Below, maximum shift of a host atom and gap between filled and empty levels for 9 oxygen vacancies. All of it was calculated in VASP at the PBEsol level.

| crystal | crystal structure | defect | max. shift of a host atom (Å) | gap between filled and empty levels (eV) |
|---|---|---|---|---|
| SiO2 | Ima2 | O vacancy (site 2 of 3), cell of 35 atoms | 0.388 | 5.73 |
| Mg4ZnO5 | C2/m | O vacancy (next to 5 Mg and 1 Zn), cell of 29 atoms | 0.430 | 2.75 |
| HfO2 | P2_1/c | O vacancy (3-fold site), cell of 23 atoms | 0.069 | 0.91 |
| TiSi3O8 | Cmmm | O vacancy (site 2 of 3), cell of 23 atoms | 0.285 | 0.76 |
| CsInO2 | P6_3/mmc | O vacancy, cell of 31 atoms | 0.046 | 0.41 |
| K4Br2O | I4/mmm | O vacancy, cell of 34 atoms | 0.377 | 0.21 |
| NbAlO4 | P2_12_12 | O vacancy (next to 1 Al and 2 Nb), cell of 23 atoms | 0.357 | 0.13 |
| Zn2CdO3 | P3m1 | O vacancy (site 3 of 6), cell of 35 atoms | 0.302 | 0.12 |
| BaTi2PbO6 | I4mm | O vacancy (next to 1 Ti), cell of 29 atoms | 0.542 | 0.00 |

The O vacancy in BaTi2PbO6 has the largest maximum shift of a host atom in the table, 0.542 Å, while the O vacancy in CsInO2 has the smallest, 0.046 Å. In this table, maximum shift of a host atom and gap between filled and empty levels show no clear relation.